This table contains 9 crystals that contain oxygen. Their shear modulus, Poisson's ratio and elastic constant C33 were not taken from experiment but calculated with MACE-MPA-0 in MACE.

```
crystal,structure,shear modulus (GPa),Poisson's ratio,C33 (GPa)
IrO2,rutile,81.3,0.36,480.07
Ni2O3,R-3c,69.3,0.35,280.60
Al2SiSnO6,R3,61.3,0.34,280.16
KLi2Ta2Nb2AgO12,R3,33.0,0.30,174.31
Mn2CdSnO6,R3,46.9,0.37,228.08
VGaO3,R3c,67.9,0.34,239.77
BaSrO4,I422,23.2,0.37,203.28
BaSrHf6O12,R3m,25.1,0.40,186.46
LaYH2O2,P4/nmm,58.3,0.27,191.51
```

A tendency is seen for the elastic constant C33 to be higher where the shear modulus is higher. Against this tendency, the elastic constant C33 of KLi2Ta2Nb2AgO12 (174.31 GPa) is lower than that of BaSrO4 (203.28 GPa), even though the shear modulus of KLi2Ta2Nb2AgO12 (33.0 GPa) is higher than that of BaSrO4 (23.2 GPa).